# Net spin moment per atom and density of states near the Fermi level of single layers

This table contains 14 single layers with their net spin moment per atom and density of states near the Fermi level, calculated with PBE in FLEUR. All structures had been relaxed beforehand using PBEsol.

| crystal | net moment per atom (μB) | DOS within 0.2 eV of the Fermi level (states/eV per atom) |
|---|---|---|
| CrPbTe3 | 0.6 | 0.4 |
| Fe2AsCl | 1.2 | 0.5 |
| Fe2BiCl | 1.3 | 0.5 |
| VSnSe4 | 0.1 | 0.5 |
| ZrVS4 | 0.2 | 0.5 |
| Zn2FeO6 | 0.0 | 0.5 |
| Mn2FeO6 | 0.9 | 0.5 |
| VTeSe | 0.3 | 0.5 |
| V2FeO6 | 0.5 | 0.7 |
| FeCl2 | 1.3 | 0.7 |
| TiPbPBr | 0.1 | 0.7 |
| MnPTe3 | 0.3 | 0.7 |
| FeBrCl | 1.3 | 0.8 |
| CoPtBr4 | 0.5 | 1.1 |

There is no evident relation between density of states near the Fermi level and net spin moment per atom among these crystals. The 4 crystals that contain chlorine have a mean net spin moment per atom of 1.3 μB. For the others, the mean is 0.3 μB.